The mean nearest-neighbour distance and density of crystals that contain tantalum

For 11 crystals that contain tantalum, the mean nearest-neighbour distance and density were calculated with r2SCAN, using VASP. The results are collected in the table that follows. The mean atomic mass in the table is not a result of the calculations. It follows directly from the chemical formula. Calculations of this kind cannot show whether all of these crystals can actually be made, and some of them exist only on paper.

| crystal | structure | mean nearest-neighbour distance (Å) | mean atomic mass (u) | density (g/cm³) |
|---|---|---|---|---|
| Ta2PtW | Ama2 | 2.62 | 185 | 18.351 |
| Ta2W2CN | P2/m | 2.14 | 126 | 16.108 |
| Ta3Nb2C5 | C2/m | 2.23 | 79 | 11.702 |
| ZrHfTa3NbC6 | Cm | 2.23 | 81 | 11.620 |
| TaBi2SbO8 | Immm | 2.04 | 71 | 8.245 |
| TiTaSi2 | P2_1/m | 2.48 | 71 | 7.925 |
| La3TaO7 | Cmcm | 2.16 | 65 | 7.149 |
| YTaNbInO8 | P2 | 1.96 | 50 | 6.734 |
| Mg4Ta2O9 | P-3c1 | 1.97 | 40 | 6.214 |
| K3TaNb2O9 | Cm | 2.10 | 42 | 5.307 |
| TaNbP2O10 | Pm | 1.69 | 35 | 4.577 |

As a rule, though not without exceptions, the mean atomic mass rises with the mean nearest-neighbour distance. The trend fails for TiTaSi2 against Ta2W2CN: TiTaSi2 leads in mean nearest-neighbour distance (2.48 Å against 2.14 Å), but its mean atomic mass is lower (71 u against 126 u). Among these crystals, Ta2PtW has the largest mean nearest-neighbour distance, at 2.62 Å, and TaNbP2O10 the smallest, at 1.69 Å.